### Maximum shift of a host atom and outward shift of the neighbours for a set of point defects in crystals that contain nickel

The table below lists the maximum shift of a host atom and outward shift of the neighbours of 7 point defects in crystals that contain nickel. All values were calculated with PET-OMat-S in UPET 0.3.1.

| crystal | crystal structure | defect | max. shift of a host atom (Å) | mean outward shift of neighbours (Å) |
|---|---|---|---|---|
| Al3Ni2Cu | Cmmm | Ni-on-Cu antisite, cell of 24 atoms | 0.04 | −0.01 |
| Ni2Cu | CdI2 type | Ni-on-Cu antisite, cell of 27 atoms | 0.01 | −0.01 |
| CoNiPt | I4mm | Ni-on-Co antisite, cell of 27 atoms | 0.04 | 0.01 |
| NiSi2 | fluorite | Si-on-Ni antisite, cell of 24 atoms | 0.10 | 0.10 |
| Al3CoNi2 | P-3m1 | Ni-on-Al antisite (next to 2 Co and 6 Ni), cell of 36 atoms | 0.06 | 0.03 |
| FeNi6Pt | P4/mmm | Pt-on-Ni antisite (next to 4 Fe and 8 Ni), cell of 32 atoms | 0.05 | 0.05 |
| Co3NiSi8 | Cmmm | Si-on-Co antisite (site 2 of 2), cell of 24 atoms | 0.14 | 0.14 |

The largest maximum shift of a host atom in the table belongs to the Si-on-Co antisite in Co3NiSi8, at 0.14 Å. At the other end, the Ni-on-Cu antisite in Ni2Cu has the smallest maximum shift of a host atom, at 0.01 Å. Looking down the table, you will see that a larger maximum shift of a host atom mostly comes with a larger outward shift of the neighbours, although not in every case. The Pt-on-Ni antisite in FeNi6Pt runs against this trend. Its outward shift of the neighbours is larger than that of the Ni-on-Al antisite in Al3CoNi2 (0.05 Å against 0.03 Å), yet its maximum shift of a host atom is smaller (0.05 Å against 0.06 Å).